Table of density of states near the Fermi level, formation energy, lattice parameter a and density for crystals of space group Pm-3m that contain carbon

Below, the density of states near the Fermi level, formation energy, lattice parameter a and density are listed for 18 crystals of space group Pm-3m that contain carbon. These values were obtained from calculations with PBEsol in Quantum ESPRESSO.

| crystal | DOS within 0.2 eV of the Fermi level (states/eV per atom) | formation energy (eV/atom) | a (Å) | density (g/cm³) |
|---|---|---|---|---|
| Zr3HfCN3 | 0.281 | -1.7390 | 4.567 | 8.825 |
| V4C | 1.208 | -0.1318 | 3.926 | 5.922 |
| CdNi3C | 0.794 | -0.0246 | 3.807 | 9.043 |
| Ta3WC4 | 0.345 | -0.4635 | 4.414 | 14.960 |
| MgNi3C | 0.855 | -0.1575 | 3.773 | 6.566 |
| Zr4C3N | 0.198 | -1.2360 | 4.640 | 6.899 |
| TaNb3C4 | 0.342 | -0.6581 | 4.448 | 9.580 |
| Hf4BC3 | 0.263 | -0.8615 | 4.649 | 12.571 |
| TiTa3C4 | 0.294 | -0.7899 | 4.408 | 12.385 |
| HfTa3CN3 | 0.386 | -1.2145 | 4.419 | 14.924 |
| Hf3WC4 | 0.295 | -0.7289 | 4.528 | 13.722 |
| In4CN3 | 0.317 | 0.4791 | 4.670 | 8.371 |
| HfAg3C | 0.934 | 0.8753 | 4.294 | 10.784 |
| HfTi3CN3 | 0.339 | -1.7157 | 4.314 | 7.777 |
| ScAg3C | 0.830 | 0.5513 | 4.299 | 7.953 |
| Sc3PbC | 0.501 | -0.7586 | 4.503 | 6.441 |
| Sc3ZnC | 1.444 | -0.4411 | 4.453 | 3.991 |
| Ti3WC4 | 0.323 | -0.7621 | 4.296 | 7.866 |

The density of states near the Fermi level and the formation energy broadly rise together: the crystals with a higher density of states near the Fermi level mostly have a higher formation energy. This does not hold for Sc3PbC and In4CN3. The density of states near the Fermi level of Sc3PbC is higher (0.501 states/eV per atom against 0.317 states/eV per atom), but its formation energy is lower, at -0.7586 eV/atom against 0.4791 eV/atom. The 3 crystals that contain scandium have a mean density of states near the Fermi level of 0.925 states/eV per atom, and the others one of 0.478 states/eV per atom. For In4CN3 and Ti3WC4, the density of states near the Fermi level is nearly the same, 0.317 states/eV per atom against 0.323 states/eV per atom. Their formation energies, however, are clearly different, 0.4791 eV/atom against -0.7621 eV/atom.